The table below lists the minimum direct gap, maximum zone-centre phonon frequency without LO shift and lattice parameter a of 12 crystals of space group I-4m2, calculated with r2SCAN in VASP 6.6.1.

```
crystal     minimum direct gap (eV)  max. phonon at Γ, no LO shift (cm⁻¹)  a (Å)
GaIn2As3                      0.192                                 242.3   4.21
Ga3Sb2As                      0.284                                 244.2   4.24
Ga3SbAs2                      0.424                                 256.3   4.13
MgScSe2I                      2.308                                 291.6   4.31
AlIn2Sb3                      0.605                                 308.9   4.55
Ga2InAsP2                     1.170                                 355.9   4.00
Al2InP3                       2.123                                 439.6   3.97
Si2Sn                         0.473                                 443.8   4.10
Be4CdSe3S2                    2.669                                 604.1   3.66
Ga2InN3                       1.019                                 660.7   3.29
ZrGeO4                        4.016                                 734.7   3.82
GeSnO4                        2.633                                 817.4   3.86
```

Sorting the table by lattice parameter a shows the maximum zone-centre phonon frequency without LO shift mostly decreasing as the lattice parameter a increases. The trend has exceptions. AlIn2Sb3 has a larger lattice parameter a than GaIn2As3 (4.55 Å against 4.21 Å), yet its maximum zone-centre phonon frequency without LO shift, 308.9 cm⁻¹, is higher than that of GaIn2As3, 242.3 cm⁻¹. Mean maximum zone-centre phonon frequency without LO shift: 274.7 cm⁻¹ for the 4 crystals that contain arsenic, 537.6 cm⁻¹ for all others. The highest maximum zone-centre phonon frequency without LO shift in the table, 817.4 cm⁻¹, is found for GeSnO4. At the other end, GaIn2As3 has the lowest maximum zone-centre phonon frequency without LO shift, 242.3 cm⁻¹.